# Table of mean nearest-neighbour distance and longitudinal speed of sound for crystals that contain selenium

The table below gives the mean nearest-neighbour distance and longitudinal speed of sound of 10 crystals that contain selenium, calculated with SevenNet-0+D3(BJ) in SevenNet.

| crystal | structure | mean nearest-neighbour distance (Å) | longitudinal speed of sound (km/s) |
|---|---|---|---|
| Sb4Te5Se | Cm | 2.97 | 3.0 |
| Na3AlGeSe | Ima2 | 2.73 | 3.4 |
| HfTiSe4 | P2_1 | 2.59 | 3.5 |
| Li3PSeS3 | Cm | 2.20 | 3.9 |
| ZnBe2Cd3Se6 | P1 | 2.36 | 4.0 |
| ZrHf3Se8 | P-42m | 2.69 | 4.0 |
| ZnSe | P6_3mc | 2.45 | 4.2 |
| Be2HgSeS2 | Imm2 | 2.19 | 4.3 |
| Zn5HgSe2S4 | Cm | 2.38 | 4.3 |
| CuBSeS | I2_12_12_1 | 2.04 | 5.4 |

The longitudinal speed of sound and the mean nearest-neighbour distance tend to move in opposite directions: crystals with a higher longitudinal speed of sound mostly show a smaller mean nearest-neighbour distance. An exception can be seen in ZnSe, whose longitudinal speed of sound (4.2 km/s) is higher than that of Li3PSeS3 (3.9 km/s), while its mean nearest-neighbour distance (2.45 Å) is larger than that of Li3PSeS3 (2.20 Å). Of the crystals in the table, CuBSeS has the highest longitudinal speed of sound, at 5.4 km/s, and Sb4Te5Se has the lowest longitudinal speed of sound, at 3.0 km/s.